# Films with (001) faces: net spin moment per atom and density of states near the Fermi level

Calculated values of net spin moment per atom and density of states near the Fermi level are given below for 8 films with (001) faces. All calculations used PBEsol and were run in SIESTA.

| crystal | crystal structure | film | net moment per atom (μB) | DOS within 0.2 eV of the Fermi level (states/eV per atom) |
|---|---|---|---|---|
| Ta2FeNiB4(001) | – | 8 Å, Fe at the surface | 0.1 | 0.46 |
| Fe2MoB4(001) | Immm | 18.8 Å | 0.3 | 0.50 |
| CrB(001) | – | 9 Å, Cr at the surface | 0.2 | 0.74 |
| CoCu2(001) | – | 11 Å, Cu at the surface | 0.5 | 0.89 |
| Ni2Cu2Ru(001) | C2/m | 4.1 Å | 0.3 | 1.06 |
| CoNi(001) | Pmmn | 12.8 Å | 1.2 | 1.22 |
| Ni(001) | fcc | 3.5 Å | 0.7 | 1.71 |
| Ni4Pd(001) | C2/m | 15.9 Å | 0.6 | 1.71 |

The data suggest that the net spin moment per atom is generally larger for crystals with a higher density of states near the Fermi level. Compare Ni4Pd(001) with CoNi(001): density of states near the Fermi level 1.71 states/eV per atom against 1.22 states/eV per atom, net spin moment per atom 0.6 μB against 1.2 μB. Here the higher density of states near the Fermi level comes with a smaller net spin moment per atom, contrary to the tendency.